The density, mean nearest-neighbour distance and formation energy of 11 crystals that contain germanium were calculated with MACE-MPA-0 in MACE 0.3.16, and the results are collected in the following table.

| crystal | density (g/cm³) | mean nearest-neighbour distance (Å) | formation energy (eV/atom) |
|---|---|---|---|
| ZrGe2O6 (C222) | 3.083 | 1.7811 | -2.2398 |
| Ti3GeO8 (Pmmm) | 4.556 | 1.9453 | -2.8276 |
| Si3Ge7Sn2 (P3m1) | 4.689 | 2.4663 | 0.0637 |
| Zr2SiGeO8 (I-4m2) | 4.821 | 1.7799 | -2.9655 |
| HfTiGe2O6 (Pmm2) | 5.728 | 1.9711 | -2.3995 |
| GeSnSb2Te5 (Cm) | 5.872 | 2.9122 | -0.1416 |
| Zr2HfGeO8 (Amm2) | 6.835 | 1.9745 | -3.0071 |
| Pd4Si3Ge (Pm) | 8.008 | 2.4716 | -0.5239 |
| Mn2CoGe (F-43m) | 8.431 | 2.4902 | -0.1696 |
| HfTiGe2 (Cmmm) | 8.845 | 2.6463 | -0.4579 |
| TaRuGe (P4/nmm) | 11.811 | 2.5471 | -0.1334 |

Broadly speaking, the crystals with a higher formation energy are also those with a larger mean nearest-neighbour distance, though the link is a tendency rather than a rule. One exception is Si3Ge7Sn2 compared with HfTiGe2. Its formation energy of 0.0637 eV/atom exceeds the -0.4579 eV/atom of HfTiGe2, while its mean nearest-neighbour distance of 2.4663 Å is smaller than the 2.6463 Å of HfTiGe2. For the 5 crystals that contain oxygen, the formation energy averages -2.6879 eV/atom, whereas the remaining crystals have a mean of -0.2271 eV/atom. The formation energy ranges from -3.0071 eV/atom for Zr2HfGeO8 up to 0.0637 eV/atom for Si3Ge7Sn2.